Calculated mean nearest-neighbour distance and band gap of crystals of space group Pbcn

Calculations with PBEsol in Quantum ESPRESSO gave the mean nearest-neighbour distance and band gap of 8 crystals of space group Pbcn, which are listed in the table.

| crystal | mean nearest-neighbour distance (Å) | band gap (eV) |
|---|---|---|
| TiO2 | 1.87 | 2.654 |
| MgH2 | 1.90 | 3.406 |
| TiS2 | 2.33 | 0.000 |
| VS2 | 2.24 | 0.000 |
| TaAlO4 | 1.89 | 3.360 |
| Ga2O3 | 1.94 | 2.444 |
| TiSe2 | 2.46 | 0.000 |
| Ru2Si3 | 2.34 | 0.542 |

TiSe2 had the largest mean nearest-neighbour distance, at 2.46 Å, and TiO2 the smallest, at 1.87 Å. Crystals with a larger band gap mostly had a smaller mean nearest-neighbour distance. MgH2 (band gap 3.406 eV, mean nearest-neighbour distance 1.90 Å) and TiO2 (band gap 2.654 eV, mean nearest-neighbour distance 1.87 Å) did not fit: the crystal with the larger band gap had the larger mean nearest-neighbour distance. The series TiO2 1.87 Å, TiS2 2.33 Å, TiSe2 2.46 Å differed in one element only, taken down a group, and the mean nearest-neighbour distance grew at each step.